**Point defects in crystals that contain bismuth: maximum gap near the Fermi level and distance to the site's neighbours**

The table below lists the maximum gap near the Fermi level and distance to the site's neighbours of 11 point defects in crystals that contain bismuth. All values were calculated with PBE+D3(BJ) in GPAW 26.7.0.

```
crystal      crystal structure                      defect  max. gap near the Fermi level (eV)  mean distance to neighbours (Å)
BiF5                      I4/m  Hf-doped, cell of 24 atoms                               3.632                           2.0391
BiSCl                     Pnma  Pb-doped, cell of 24 atoms                               1.735                           2.8642
BiSI                      Pnma  Se-doped, cell of 24 atoms                               1.627                           2.8138
BiSeI                     Pnma                      25% As                               0.751                           2.8071
YBi2SbS6                    Cm                    16.7% Br                               0.693                           3.2078
Bi2Sb2Te5S                  Cm  Mg-doped, cell of 30 atoms                               0.502                           2.9691
CuBiSCl2                  Cmcm                    16.7% Br                               0.409                           2.6583
Y2Bi2Te3Se3                 Cm  Cl-doped, cell of 30 atoms                               0.393                           3.1964
Bi4Te3S3                   R3m  Se-doped, cell of 30 atoms                               0.300                           3.0427
PbBi2Sb2Te7               P3m1  Ge-doped, cell of 36 atoms                               0.220                           3.0604
Bi2Te2Se                  P2/m                     12.5% I                               0.205                           3.3312
```

Crystals with a larger distance to the site's neighbours tend to have a smaller maximum gap near the Fermi level. The distance to the site's neighbours of Pb-doped BiSCl is larger than that of CuBiSCl2 with 16.7% Br, 2.8642 Å compared with 2.6583 Å, and still its maximum gap near the Fermi level is larger: 1.735 eV for Pb-doped BiSCl, 0.409 eV for CuBiSCl2 with 16.7% Br. Likewise, the distance to the site's neighbours of YBi2SbS6 with 16.7% Br is larger than that of Se-doped Bi4Te3S3, with 3.2078 Å against 3.0427 Å, while the maximum gap near the Fermi level of YBi2SbS6 with 16.7% Br is larger, at 0.693 eV against 0.300 eV.